Crystals of space group P4/mmm: transverse speed of sound, Poisson's ratio, elastic constant C33 and formation energy

Here we have 9 crystals of space group P4/mmm. For each one, the transverse speed of sound, Poisson's ratio, elastic constant C33 and formation energy were calculated with PBE in GPAW.

```
crystal,transverse speed of sound (km/s),Poisson's ratio,C33 (GPa),formation energy (eV/atom)
CuAgCl2,1.09,0.440,55,-0.2990
TiNbC2,5.74,0.201,633,-0.7899
NbVC2,5.50,0.219,649,-0.4869
SrTi2SnO6,4.23,0.266,301,-2.6397
TaCu,2.04,0.357,236,0.1285
CaMgTi2P4,3.93,0.265,210,-0.7433
TaNbGe2,2.45,0.328,350,0.0023
Li6BiAs,2.55,0.194,49,-0.6007
TiPbSO2,3.09,0.268,160,-1.7068
```

In the table, TaCu has the highest formation energy. That value is 0.1285 eV/atom. At the other end sits SrTi2SnO6, with -2.6397 eV/atom. Now compare the formation energy with the transverse speed of sound. Crystals whose formation energy is higher mostly have a lower transverse speed of sound. This is a tendency, not a strict rule. Compare NbVC2 with TiPbSO2. The formation energy is -0.4869 eV/atom for NbVC2 and -1.7068 eV/atom for TiPbSO2. The transverse speed of sound is 5.50 km/s for NbVC2 and 3.09 km/s for TiPbSO2. So here the trend breaks, since the transverse speed of sound of NbVC2 is higher.

These numbers do not show which crystals can actually be made. A few of them exist only on paper.